### Results for crystals of space group P3m1 that contain oxygen: isotopically pure lattice thermal conductivities at 300 K

This table holds calculated isotopically pure lattice thermal conductivities at 300 K for 6 crystals of space group P3m1 that contain oxygen. The calculations were done in VASP 6.6.1 at the PBEsol level. The mean atomic mass in the table is not a result of the calculations. It follows directly from the formula.

| crystal | mean atomic mass (u) | lattice thermal conductivity at 300 K, single isotopes (W/(m K)) |
|---|---|---|
| LaYO3 | 55.16 | 5.0 |
| MgZnO2 | 30.42 | 45.0 |
| MgZn2O3 | 33.84 | 37.4 |
| MgCd2O3 | 49.52 | 13.2 |
| LuYO3 | 62.37 | 4.9 |
| LaLuO3 | 72.38 | 4.1 |

Of the crystals in the table, MgZnO2 has the highest isotopically pure lattice thermal conductivity at 300 K (45.0 W/(m K)) and LaLuO3 the lowest (4.1 W/(m K)). Sorted by mean atomic mass, the crystals stand in exactly the reverse order of their sorting by isotopically pure lattice thermal conductivity at 300 K, with no exception. The 3 crystals that contain magnesium have a mean isotopically pure lattice thermal conductivity at 300 K of 31.9 W/(m K). For the others, the mean is 4.7 W/(m K).